### Minimum direct gaps across crystals of space group C2/m

For 13 crystals of space group C2/m, we calculated the minimum direct gaps. The calculations used PBE0@PBE and were carried out in GPAW. Before these calculations, the structures had already been relaxed with PBE. The mean atomic mass is not a computed result. It follows directly from each formula.

| crystal | minimum direct gap (eV) | mean atomic mass (u) |
|---|---|---|
| Al2O3 | 7.171 | 20.39 |
| In2Ge2O7 | 4.185 | 44.26 |
| Y2O3 | 6.718 | 45.16 |
| ZnSnO3 | 3.091 | 46.42 |
| Sr2NbInN4 | 2.723 | 54.87 |
| YTaO4 | 6.917 | 55.64 |
| Sr2TaInN4 | 2.760 | 65.88 |
| CdSn2O3 | 3.075 | 66.30 |
| TaNO | 4.414 | 70.32 |
| LiAg3Br4 | 3.303 | 81.27 |
| LuAlSe3 | 2.929 | 87.77 |
| BiS2 | 2.554 | 91.03 |
| Pb6Te5O | 1.545 | 158.10 |

In most cases, the crystals with the larger minimum direct gap show the lower mean atomic mass. LiAg3Br4 and Sr2NbInN4 break the pattern. The minimum direct gap of LiAg3Br4, 3.303 eV, is larger than the 2.723 eV of Sr2NbInN4. Even so, its mean atomic mass is higher: 81.27 u against 54.87 u. The minimum direct gap is largest for Al2O3 (7.171 eV) and smallest for Pb6Te5O (1.545 eV).